Here we collect the maximum atomic spin moment, density of states near the Fermi level and surface energy of 11 films with (110) faces that contain silicon. The values come from calculations with PBEsol, run in Quantum ESPRESSO 7.5.

| crystal | crystal structure | film | max. spin moment of an atom (μB) | DOS within 0.2 eV of the Fermi level (states/eV per atom) | surface energy (J/m²) |
|---|---|---|---|---|---|
| CdCoIrSi(110) | P4mm | 4.0 Å | 1.42 | 1.19 | 1.852 |
| Mn2RuSi(110) | F-43m | 4.0 Å | 3.21 | 1.19 | 2.800 |
| NiMoSi(110) | half-Heusler | 9.8 Å | 0.54 | 1.17 | 1.994 |
| Mn3Si(110) | Fm-3m | 7.9 Å | 1.87 | 1.12 | 3.034 |
| Fe3Si(110) | Fm-3m | 3.9 Å | 2.65 | 1.07 | 2.574 |
| CrRu2Si(110) | Heusler | 8.3 Å | 2.05 | 0.95 | 2.654 |
| HfCoSi(110) | half-Heusler | 10.1 Å | 0.00 | 0.88 | 1.915 |
| MnCo2Si(110) | Heusler | 5.9 Å | 3.14 | 0.85 | 2.479 |
| CoSi(110) | CsCl type | 11.7 Å | 0.59 | 0.65 | 1.144 |
| TiVSi4(110) | F222 | 6.0 Å | 0.99 | 0.62 | 2.638 |
| CoSi2(110) | P4/mmm | 7.6 Å | 0.00 | 0.40 | 1.346 |

The maximum atomic spin moment and the surface energy tend to rise together. A larger maximum atomic spin moment usually goes with a higher surface energy. MnCo2Si(110) and Mn3Si(110) break the pattern. The maximum atomic spin moment is 3.14 μB for MnCo2Si(110) and 1.87 μB for Mn3Si(110). The surface energy is 2.479 J/m² for MnCo2Si(110) and 3.034 J/m² for Mn3Si(110), so that of MnCo2Si(110) is lower. The 3 crystals that contain manganese have a mean maximum atomic spin moment of 2.74 μB. The others have a mean of 1.03 μB.